Each row holds one of 13 crystals that contain lithium. The columns give the c-axis lattice thermal conductivity at 300 K and band gap, calculated with PBEsol in VASP.

| crystal | structure | c-axis lattice thermal conductivity at 300 K (W/(m K)) | band gap (eV) |
|---|---|---|---|
| LiAlO2 | P4_12_12 | 19.65 | 4.63 |
| LiGeBO4 | I-4 | 18.95 | 4.63 |
| LiSnBO4 | I-4 | 7.68 | 2.79 |
| LiPbBO4 | I-4 | 6.49 | 1.39 |
| CaLi2SiO4 | I-42m | 5.39 | 5.33 |
| LiNbO3 | R3c | 5.09 | 3.47 |
| Li8PtO6 | R-3 | 4.98 | 2.18 |
| LiZnSb | P6_3mc | 3.01 | 0.37 |
| Li4NCl | R-3m | 2.67 | 1.70 |
| LiCdPS4 | I-4 | 1.89 | 2.75 |
| BaCaLi2Sb2 | P-3m1 | 1.51 | 0.22 |
| KLiZnTe2 | I-4m2 | 0.63 | 1.51 |
| KLiCdTe2 | I-4m2 | 0.51 | 1.34 |

The highest c-axis lattice thermal conductivity at 300 K in the table belongs to LiAlO2, at 19.65 W/(m K). The lowest belongs to KLiCdTe2, at 0.51 W/(m K). In most cases, the crystal with the larger band gap also has the higher c-axis lattice thermal conductivity at 300 K. Some pairs break this pattern. LiCdPS4 and LiPbBO4 go against this tendency. LiCdPS4 has the larger band gap of the two (2.75 eV against 1.39 eV). Yet its c-axis lattice thermal conductivity at 300 K is lower (1.89 W/(m K) against 6.49 W/(m K)). Consider the series LiGeBO4 18.95 W/(m K), LiSnBO4 7.68 W/(m K), LiPbBO4 6.49 W/(m K). One element moves down its group, and the c-axis lattice thermal conductivity at 300 K falls at every step.